**Calculated substitution energy, distance to the site's neighbours and change in volume per atom across sulfur-doped crystals**

Using SevenNet-0 in SevenNet, we calculated the substitution energy, distance to the site's neighbours and change in volume per atom of 11 sulfur-doped crystals, and the results are listed below.

| crystal | crystal structure | defect | substitution energy (eV) | mean distance to neighbours (Å) | change in volume (%) |
|---|---|---|---|---|---|
| Rb3As | P6_3/mmc | S-doped, cell of 24 atoms | -1.5 | 3.85 | -0.119 |
| PbF2 | R-3m | S-doped, −3% biaxial strain in the (111) plane, cell of 24 atoms | 4.3 | 3.02 | 5.302 |
| ZrSe2 | Pca2_1 | S-doped, cell of 24 atoms | -0.2 | 2.74 | -0.926 |
| Ga2AsP | R3m | S-doped, cell of 32 atoms | -0.4 | 2.46 | -0.708 |
| Li6ClF5 | P2/m | S-doped, cell of 24 atoms | 5.0 | 2.41 | 4.443 |
| TaNb5C6 | R32 | S-doped, cell of 24 atoms | -0.1 | 2.39 | 3.519 |
| CaCuP | P6_3/mmc | S-doped, cell of 24 atoms | -0.6 | 2.37 | -0.198 |
| SrTiO3 | I4/mcm | S-doped, cell of 40 atoms | 3.9 | 2.31 | 3.255 |
| AlCuSe2 | I-42d | S-doped, cell of 32 atoms | -0.3 | 2.30 | -1.099 |
| Ti4CN3 | Pm-3m | S-doped, cell of 32 atoms | 0.6 | 2.29 | 3.502 |
| CaCuO2 | P4/mmm | S-doped, cell of 32 atoms | 2.4 | 2.09 | 3.724 |

Of all entries, S-doped Rb3As has the largest distance to the site's neighbours at 3.85 Å, and S-doped CaCuO2 has the smallest distance to the site's neighbours at 2.09 Å. Knowing the substitution energy of a crystal in this set tells you little about its distance to the site's neighbours. On average, the distance to the site's neighbours is 2.25 Å for the 3 crystals that contain copper, and 2.68 Å for the others. All defects are neutral, and their energies refer to atoms exchanged with the pure elements.